### Minimum direct gap and energy above the bulk for a set of single layers that contain sulfur

We calculated minimum direct gap and energy above the bulk for 8 single layers that contain sulfur. The method was vdW-DF-cx, and the program was SIESTA 5.4.2.

```
crystal   minimum direct gap (eV)  energy above the bulk (J/m²)
WSeS                        1.831                         0.435
WMoS4                       1.827                         0.459
HfSnS4                      0.900                         0.377
Sc2Ge2S5                    1.073                         0.358
HfS2                        1.972                         0.361
Ge2SeS                      1.317                         0.591
YBi2SbS6                    1.579                         0.334
PtSnS4                      1.698                         0.388
```

No clear pattern links the energy above the bulk to the minimum direct gap in this set. The energy above the bulk hardly separates Sc2Ge2S5 (0.358 J/m²) from HfS2 (0.361 J/m²). The minimum direct gap does, at 1.073 eV and 1.972 eV. The energy above the bulk ranges from 0.334 J/m² for YBi2SbS6 to 0.591 J/m² for Ge2SeS.